# Table of crystals that contain palladium with their Young's modulus, elastic constant C44, longitudinal speed of sound and elastic constant C33

For 12 crystals that contain palladium, the table gives the Young's modulus, elastic constant C44, longitudinal speed of sound and elastic constant C33 that MACE-MPA-0 calculations in MACE yield. Some of these crystals exist only on paper, and calculations like these cannot show whether all of them can be made.

```
crystal,Young's modulus (GPa),C44 (GPa),longitudinal speed of sound (km/s),C33 (GPa)
Ni3PdSi4 (R3),140,52,6.0,242.4
Fe2CoNi4Pd (P4/mmm),235,125,5.9,286.4
FeCo3Ni3Pd (P4mm),235,123,5.8,274.7
FeNi2Pd (I4/mmm),209,116,5.6,268.6
Co3Pd3Si2Ge (P-6),184,91,5.5,241.8
Ni2Pd (I4/mmm),213,116,5.5,239.0
CoCuPd (P3m1),171,58,5.1,303.8
FeNiPdPt (P4/mmm),232,117,5.0,261.9
CoNiPd2 (P3m1),162,51,4.9,269.2
Zn2PdPtO4 (R-3m),115,30,4.6,408.9
Pd3RuSi3Ge (R3),127,44,4.4,189.7
LaInPd (P-62m),72,38,3.5,80.0
```

Crystals that contain iron, 4 in this table, reach a mean Young's modulus of 228 GPa, while the others average 148 GPa. The Young's modulus and the elastic constant C44 tend to rise together: a higher Young's modulus usually comes with a higher elastic constant C44. CoNiPd2 runs against this tendency: its Young's modulus is higher than that of Ni3PdSi4 (162 GPa against 140 GPa), yet its elastic constant C44 is lower (51 GPa against 52 GPa).